**Crystals of space group Cmmm that contain oxygen: band gap, maximum zone-centre phonon frequency without LO shift, lattice parameter a and minimum optical phonon frequency**

Below, 8 crystals of space group Cmmm that contain oxygen are listed together with their band gap, maximum zone-centre phonon frequency without LO shift, lattice parameter a and minimum optical phonon frequency. All values were obtained from calculations with revPBE in SIESTA 5.4.2.

```
crystal  band gap (eV)  max. phonon at Γ, no LO shift (cm⁻¹)   a (Å)  min. optical phonon at Γ (cm⁻¹)
GeSnO4            0.00                                 725.4  6.6004                            68.33
SnSiO4            1.24                                 786.7  6.3720                           118.86
HfGeO4            1.22                                 755.3  6.6214                           123.53
HfSiO4            1.75                                 823.5  6.3925                           141.31
TaIrO4            0.00                                 711.2  6.6051                            37.32
ZrSiO4            1.31                                 807.6  6.4338                           130.76
SiGeO4            2.13                                 832.8  6.1734                           156.33
HfSnO4            1.83                                 723.5  6.8985                           113.43
```

- The lattice parameter a ranges from 6.1734 Å for SiGeO4 to 6.8985 Å for HfSnO4.
- A larger lattice parameter a is in general accompanied by a lower maximum zone-centre phonon frequency without LO shift.
- An exception is formed by HfGeO4 and GeSnO4: HfGeO4 has the larger lattice parameter a (6.6214 Å against 6.6004 Å), yet its maximum zone-centre phonon frequency without LO shift is higher (755.3 cm⁻¹ against 725.4 cm⁻¹).
- Crystals that contain silicon, 4 in number, average 6.3429 Å in lattice parameter a, while the remaining crystals average 6.6814 Å.